### Table of density of states near the Fermi level, change in volume per atom and distance to the site's neighbours for zinc-doped crystals

For each of 7 zinc-doped crystals the table gives density of states near the Fermi level, change in volume per atom and distance to the site's neighbours from PBEsol calculations run in VASP.

```
crystal	crystal structure	defect	DOS within 0.4 eV of the Fermi level (states/eV per atom)	change in volume (%)	mean distance to neighbours (Å)
Al4NiPt3	R3	Zn-doped, cell of 32 atoms	0.151	1.2	2.6865
HfMo2	cubic Laves	Zn-doped, cell of 24 atoms	0.697	-0.5	2.6547
Lu2AgIrBi2	R3m	Zn-doped, cell of 24 atoms	0.221	0.0	2.9109
CoNi2Si6	P-3m1	Zn-doped, cell of 36 atoms	0.262	2.3	2.4428
TiTaAlC	P-3m1	Zn-doped, cell of 32 atoms	0.338	0.0	2.9536
Nb3Ga	Pm-3n	Zn-doped, cell of 32 atoms	1.245	-0.1	2.8643
AlGaNi2	Heusler	Zn-doped, cell of 32 atoms	0.462	0.0	2.5016
```

The density of states near the Fermi level ranges from 0.151 states/eV per atom for Zn-doped Al4NiPt3 to 1.245 states/eV per atom for Zn-doped Nb3Ga. Crystals with a higher density of states near the Fermi level tend to have a smaller change in volume per atom. An exception: Zn-doped CoNi2Si6 has a higher density of states near the Fermi level than Zn-doped Al4NiPt3 (0.262 states/eV per atom against 0.151 states/eV per atom), yet its change in volume per atom is larger (2.3 % against 1.2 %). If the table is split, the 3 crystals that contain nickel come to a mean density of states near the Fermi level of 0.292 states/eV per atom, the rest to 0.625 states/eV per atom.